For this exercise we took 21 films that contain arsenic and calculated their electron affinity, minimum direct gap and ionisation energy with r2SCAN, using VASP. The results are in the table. As a first step, done beforehand, the crystal structures had been relaxed with PBEsol.

| crystal | crystal structure | film | electron affinity (eV) | minimum direct gap (eV) | ionisation energy (eV) |
|---|---|---|---|---|---|
| Al5SbAs4(100) | I-4m2 | 8.2 Å | 4.2 | 1.5 | 5.24 |
| In2AsN(11-20) | R3m | 5.8 Å | 4.6 | 0.8 | 4.99 |
| AlGaInAs3(010) | Imm2 | 8.2 Å | 4.0 | 1.5 | 5.27 |
| AlInSbAs(11-20) | R3m | 8.7 Å | 4.0 | 1.3 | 5.16 |
| SrCd2SbAs(11-20) | – | 9 Å, As at the surface | 3.0 | 0.9 | 3.88 |
| Ga2AsP(010) | Cm | 17.6 Å | 3.8 | 1.7 | 5.27 |
| GaAs(110) | zinc blende | 6.0 Å | 4.8 | 1.2 | 5.21 |
| SrZnAsF(100) | – | 8 Å, As at the surface | 2.3 | 1.5 | 3.77 |
| Al2In3Sb4As(11-20) | R3m | 8.9 Å | 4.0 | 1.4 | 5.00 |
| Ga3SbAs2(010) | Imm2 | 18.6 Å | 3.9 | 0.9 | 4.74 |
| Sr2Zn2BiAsF2(100) | – | 8 Å, Bi at the surface | 2.5 | 0.3 | 2.86 |
| Ga2In2SbAs3(11-20) | R3m | 10.6 Å | 4.0 | 1.0 | 5.01 |
| Al3As2P(100) | I-4m2 | 5.9 Å | 5.1 | 0.8 | 5.66 |
| ScAlAsP(100) | Pmn2_1 | 6.1 Å | 3.8 | 1.1 | 4.87 |
| K2Sn2AsP(10-10) | – | 7 Å, P at the surface | 2.6 | 0.7 | 3.13 |
| InBAsP(11-20) | P3m1 | 5.6 Å | 4.9 | 0.6 | 5.10 |
| Ga5SbAs4(11-20) | R3m | 6.1 Å | 4.7 | 0.6 | 5.11 |
| AgAsO2(001) | C2 | 12.6 Å | 2.7 | 2.8 | 5.25 |
| Al2GaAs3(100) | I-4m2 | 6.0 Å | 5.0 | 0.9 | 5.49 |
| BaZn2As2(101) | I4/mmm | 3.9 Å | 3.2 | 0.9 | 4.12 |
| In2SbAs(010) | Cm | 20.1 Å | 4.2 | 0.7 | 4.88 |

The electron affinity was largest for Al3As2P(100) at 5.1 eV and smallest for SrZnAsF(100) at 2.3 eV. When we sorted the crystals by electron affinity, the ionisation energy mostly rose along with it: where the electron affinity was larger, the ionisation energy was usually higher too.

Not all crystals followed this. Compared with AgAsO2(001), In2SbAs(010) had a larger electron affinity, 4.2 eV against 2.7 eV, and still a lower ionisation energy, 4.88 eV against 5.25 eV. The tendency did not hold for In2AsN(11-20) and Ga2AsP(010) either. Although In2AsN(11-20) had a larger electron affinity (4.6 eV, compared with 3.8 eV for Ga2AsP(010)), its ionisation energy (4.99 eV) was lower than that of Ga2AsP(010) (5.27 eV). Among the crystals, 3 contain strontium. Their mean electron affinity was 2.6 eV, while the others had a mean electron affinity of 4.1 eV.